**Calculated volume per atom and shear modulus of crystals that contain silver**

Listed below are the volume per atom and shear modulus of 18 crystals that contain silver, each of them calculated at the PET-OMat-S level with UPET.

```json
[
  {"crystal": "K2AgBi", "structure": "Cmcm", "volume per atom (Å³)": 37.292, "shear modulus (GPa)": 8.5},
  {"crystal": "In3Ag5", "structure": "P-3m1", "volume per atom (Å³)": 21.184, "shear modulus (GPa)": 10.5},
  {"crystal": "GaInAg2Te4", "structure": "Ama2", "volume per atom (Å³)": 33.725, "shear modulus (GPa)": 11.6},
  {"crystal": "AgPb", "structure": "P4/nmm", "volume per atom (Å³)": 24.578, "shear modulus (GPa)": 14.5},
  {"crystal": "Li2In5Ag", "structure": "I4/mmm", "volume per atom (Å³)": 22.065, "shear modulus (GPa)": 14.5},
  {"crystal": "AlGaAg2Te4", "structure": "I-4", "volume per atom (Å³)": 31.587, "shear modulus (GPa)": 16.2},
  {"crystal": "Li2NiAg4Pt", "structure": "R-3m", "volume per atom (Å³)": 15.510, "shear modulus (GPa)": 20.5},
  {"crystal": "Cu3AgP4Se4", "structure": "Pm", "volume per atom (Å³)": 20.651, "shear modulus (GPa)": 22.5},
  {"crystal": "Ca3AgAu2Sb2P", "structure": "Pm", "volume per atom (Å³)": 23.347, "shear modulus (GPa)": 23.4},
  {"crystal": "Sc2Hf2CuAg3", "structure": "I4mm", "volume per atom (Å³)": 19.379, "shear modulus (GPa)": 23.6},
  {"crystal": "Ti3Ag", "structure": "Cu3Au type", "volume per atom (Å³)": 17.164, "shear modulus (GPa)": 25.5},
  {"crystal": "HfAg3", "structure": "P6_3/mmc", "volume per atom (Å³)": 18.888, "shear modulus (GPa)": 29.5},
  {"crystal": "CoCuAg2", "structure": "Pmm2", "volume per atom (Å³)": 14.768, "shear modulus (GPa)": 31.5},
  {"crystal": "Ag5AuPt6", "structure": "I4/mmm", "volume per atom (Å³)": 16.556, "shear modulus (GPa)": 39.1},
  {"crystal": "Y2AgGe2", "structure": "P4/mbm", "volume per atom (Å³)": 21.910, "shear modulus (GPa)": 46.0},
  {"crystal": "Co9CuAg2", "structure": "Pm", "volume per atom (Å³)": 12.121, "shear modulus (GPa)": 54.0},
  {"crystal": "NiAgRu2", "structure": "I4/mmm", "volume per atom (Å³)": 13.925, "shear modulus (GPa)": 60.0},
  {"crystal": "Ti2Al3AgRu4", "structure": "P4mm", "volume per atom (Å³)": 14.606, "shear modulus (GPa)": 72.1}
]
```

- Looking across the table, the volume per atom is mostly smaller where the shear modulus is higher, even if this does not hold for every pair of crystals.
- An exception can be seen in Y2AgGe2 compared with Li2NiAg4Pt, since Y2AgGe2 has a higher shear modulus (46.0 GPa as opposed to 20.5 GPa) but a larger volume per atom (21.910 Å³ as opposed to 15.510 Å³).
- Of all the crystals listed, Ti2Al3AgRu4 shows the highest shear modulus (72.1 GPa), while the lowest shear modulus belongs to K2AgBi (8.5 GPa).
- The 3 crystals that contain indium have a mean shear modulus of 12.2 GPa, while the remaining ones have a mean of 32.5 GPa.